This table covers 14 films with (11-20) faces. For each crystal it gives mean nearest-neighbour distance and surface energy. The values come from PET-OMat-S calculations run in UPET.

```
crystal	crystal structure	film	mean nearest-neighbour distance (Å)	surface energy (J/m²)
In3NiPd(11-20)	P3m1	6.7 Å	2.687	0.8
TaWMoP3(11-20)	P3m1	4.8 Å	2.421	2.1
NaCrS2(11-20)	R-3m	3.5 Å	2.419	0.5
CoAg(11-20)	WC type	5.4 Å	2.459	1.0
CoRh(11-20)	WC type	7.9 Å	2.510	2.4
Cs2PtC2(11-20)	P-3m1	11.5 Å	2.176	0.2
Ga2BiSb(11-20)	R3m	8.9 Å	2.715	0.4
GaAlSb2(11-20)	R3m	13.2 Å	2.682	0.5
BP(11-20)	wurtzite	6.3 Å	1.903	1.7
NiPt(11-20)	R-3m	5.4 Å	2.572	2.2
ZnSe(11-20)	wurtzite	6.0 Å	2.426	0.3
Zn3BeSeS3(11-20)	P3m1	3.7 Å	2.193	0.2
Si5GeC2(11-20)	R3m	8.2 Å	2.078	0.7
AlNi(11-20)	R-3m	9.5 Å	2.458	1.6
```

Knowing the mean nearest-neighbour distance of a crystal in this table says little about its surface energy.